Computed Debye temperature and maximum zone-centre phonon frequency without LO shift for crystals of three elements

Listed below are 15 crystals of three elements together with their Debye temperature and maximum zone-centre phonon frequency without LO shift. These quantities were computed at the PBE+D3(BJ) level, and VASP was used for all calculations.

```
crystal   structure  elastic Debye temperature (K)  max. phonon at Γ, no LO shift (cm⁻¹)
ZnSiN2         P3m1                            669                                1007.9
Hg3SeS2          C2                            148                                 318.1
Mg2PBr          R3m                            239                                 408.9
B2PN             Cm                            966                                1058.0
BeSnS2           Cm                            262                                 562.2
Al4Sb3As      P-43m                            303                                 353.2
CuSnO2         I4mm                            267                                 493.1
In4SeS3          P1                            217                                 286.1
GaAlSb2       P-4m2                            267                                 328.9
Mg2AsBr         R3m                            204                                 339.9
Mg2AsI          R3m                            182                                 349.4
Al2SbAs       P-4m2                            325                                 360.4
Y2Te2S         R-3m                            218                                 239.6
Sb4Te5Se       C2/m                            207                                 174.2
Al4As3P          Cm                            414                                 419.6
```

The highest Debye temperature in the table is found for B2PN (966 K), and the lowest for Hg3SeS2 (148 K). Crystals with a higher Debye temperature tend to have a higher maximum zone-centre phonon frequency without LO shift as well. An exception is found for Al2SbAs and BeSnS2. The Debye temperature of Al2SbAs is higher (325 K against 262 K), yet its maximum zone-centre phonon frequency without LO shift is lower (360.4 cm⁻¹ against 562.2 cm⁻¹). Another deviation is observed for Y2Te2S, whose Debye temperature is higher than that of Mg2AsI (218 K versus 182 K). Nevertheless, the maximum zone-centre phonon frequency without LO shift obtained for Y2Te2S, 239.6 cm⁻¹, is lower than the 349.4 cm⁻¹ found for Mg2AsI. The 3 crystals that contain phosphorus have a mean Debye temperature of 540 K, compared with 272 K for the others.